What follows is a table of 6 crystals of space group I4_1/amd together with their minimum direct gaps. The values are not measured but calculated, using TASK as implemented in GPAW. All structures had first been relaxed with HSE06, and the present calculations were carried out on these relaxed structures. The column of mean atomic masses is derived from the formulae and does not depend on the calculations.

| crystal | minimum direct gap (eV) | mean atomic mass (u) |
|---|---|---|
| TiO2 | 3.333 | 26.62 |
| ScVO4 | 3.522 | 26.65 |
| ZrSiO4 | 6.177 | 30.55 |
| BiVO4 | 3.233 | 53.99 |
| BaCu2O2 | 2.148 | 59.28 |
| ZrSiSe4 | 1.936 | 72.53 |

The mean atomic mass and the minimum direct gap tend to run in opposite directions: where the mean atomic mass is higher, the minimum direct gap is mostly smaller. The tendency does not hold everywhere. Compared with TiO2, ZrSiO4 has the higher mean atomic mass (30.55 u against 26.62 u) but a minimum direct gap that is larger, 6.177 eV against 3.333 eV. Among these crystals the minimum direct gap is largest for ZrSiO4, at 6.177 eV, and smallest for ZrSiSe4, at 1.936 eV.